# Formation energy and maximum zone-centre phonon frequency without LO shift in a set of crystals of space group Pm

This brief collects calculated values of formation energy and maximum zone-centre phonon frequency without LO shift for 7 crystals of space group Pm. All calculations were done with PBE in the unnamed code.

| crystal | formation energy (eV/atom) | max. phonon at Γ, no LO shift (cm⁻¹) |
|---|---|---|
| InCuAgSn | 0.061 | 177.1 |
| NiCu3Au2Sn2 | −0.034 | 184.8 |
| Al4Ni3Pt | −0.672 | 375.4 |
| TiTaSi2 | −0.385 | 392.6 |
| TaNb3N4 | −0.764 | 604.5 |
| GeSn5N8 | 0.326 | 778.8 |
| Si7SnC8 | −0.076 | 895.7 |

The highest formation energy in the table belongs to GeSn5N8, at 0.326 eV/atom, and the lowest to TaNb3N4, at −0.764 eV/atom. Across these entries, the formation energy and the maximum zone-centre phonon frequency without LO shift vary without an evident pattern between them. Taking only the 4 crystals that contain tin, the formation energy averages 0.069 eV/atom. The remaining crystals average −0.607 eV/atom.